Crystals of space group R-3m that contain fluorine: formation energy and mean nearest-neighbour distance

The following table presents calculated values of the formation energy and mean nearest-neighbour distance for 7 crystals of space group R-3m that contain fluorine. The calculations were performed in SevenNet with SevenNet-0. The mean atomic mass listed in the table is not a result of the calculations but follows directly from the chemical formula.

```
crystal,formation energy (eV/atom),mean nearest-neighbour distance (Å),mean atomic mass (u)
CsAgF2,-1.74,2.6911,69.69
BaPbI2F2,-1.97,3.0037,106.05
KHF2,-2.29,1.5349,19.53
InCuF4,-1.87,2.2061,42.39
BaPbCl2F2,-2.34,2.8340,75.57
BaPbBr2F2,-2.17,2.9008,90.39
LuAgF4,-3.05,2.2510,59.81
```

Among these crystals, the mean nearest-neighbour distance is largest for BaPbI2F2 (3.0037 Å) and smallest for KHF2 (1.5349 Å). Without a single exception, the order of the crystals by mean atomic mass is also their order by mean nearest-neighbour distance. In the sequence BaPbCl2F2 2.8340 Å, BaPbBr2F2 2.9008 Å, BaPbI2F2 3.0037 Å, where only one element changes down a group, each step brings a rise in the mean nearest-neighbour distance.